## Crystals of space group Pm-3m: phonon-limited resistivity at 300 K, electron–phonon coupling constant and density of states near the Fermi level

The table lists 11 crystals of space group Pm-3m. For each, it gives the phonon-limited resistivity at 300 K, electron–phonon coupling constant and density of states near the Fermi level. All values were calculated with PBEsol in the unnamed plane-wave code.

```json
[
  {"crystal": "Mg3InC", "resistivity from phonons at 300 K (μΩ cm)": 9.92, "electron–phonon coupling λ": 0.321, "DOS within 0.2 eV of the Fermi level (states/eV per atom)": 0.32},
  {"crystal": "Zr4O", "resistivity from phonons at 300 K (μΩ cm)": 19.03, "electron–phonon coupling λ": 0.403, "DOS within 0.2 eV of the Fermi level (states/eV per atom)": 0.75},
  {"crystal": "Ba3MgO", "resistivity from phonons at 300 K (μΩ cm)": 72.92, "electron–phonon coupling λ": 0.691, "DOS within 0.2 eV of the Fermi level (states/eV per atom)": 1.02},
  {"crystal": "Hf3TaC4", "resistivity from phonons at 300 K (μΩ cm)": 14.41, "electron–phonon coupling λ": 0.380, "DOS within 0.2 eV of the Fermi level (states/eV per atom)": 0.19},
  {"crystal": "Ti4CN3", "resistivity from phonons at 300 K (μΩ cm)": 15.12, "electron–phonon coupling λ": 0.528, "DOS within 0.2 eV of the Fermi level (states/eV per atom)": 0.36},
  {"crystal": "Hf3TiN4", "resistivity from phonons at 300 K (μΩ cm)": 16.70, "electron–phonon coupling λ": 0.831, "DOS within 0.2 eV of the Fermi level (states/eV per atom)": 0.37},
  {"crystal": "Sc3InB", "resistivity from phonons at 300 K (μΩ cm)": 106.50, "electron–phonon coupling λ": 0.720, "DOS within 0.2 eV of the Fermi level (states/eV per atom)": 0.95},
  {"crystal": "LuRh3B", "resistivity from phonons at 300 K (μΩ cm)": 21.59, "electron–phonon coupling λ": 0.254, "DOS within 0.2 eV of the Fermi level (states/eV per atom)": 0.65},
  {"crystal": "ScRh3B", "resistivity from phonons at 300 K (μΩ cm)": 24.67, "electron–phonon coupling λ": 0.287, "DOS within 0.2 eV of the Fermi level (states/eV per atom)": 0.63},
  {"crystal": "Ti4BN3", "resistivity from phonons at 300 K (μΩ cm)": 22.86, "electron–phonon coupling λ": 0.557, "DOS within 0.2 eV of the Fermi level (states/eV per atom)": 0.36},
  {"crystal": "Zr3TaC4", "resistivity from phonons at 300 K (μΩ cm)": 17.95, "electron–phonon coupling λ": 0.426, "DOS within 0.2 eV of the Fermi level (states/eV per atom)": 0.21}
]
```

Ba3MgO has the highest density of states near the Fermi level in the table, at 1.02 states/eV per atom. Hf3TaC4 has the lowest, at 0.19 states/eV per atom. A higher phonon-limited resistivity at 300 K mostly goes with a higher density of states near the Fermi level. The link is not strict.

ScRh3B and Zr4O break this trend. ScRh3B has the higher phonon-limited resistivity at 300 K of the two, 24.67 μΩ cm against 19.03 μΩ cm. Yet its density of states near the Fermi level is lower: 0.63 states/eV per atom against 0.75 states/eV per atom. Split the table into two groups. The 4 crystals that contain carbon have a mean density of states near the Fermi level of 0.27 states/eV per atom. The rest average 0.68 states/eV per atom.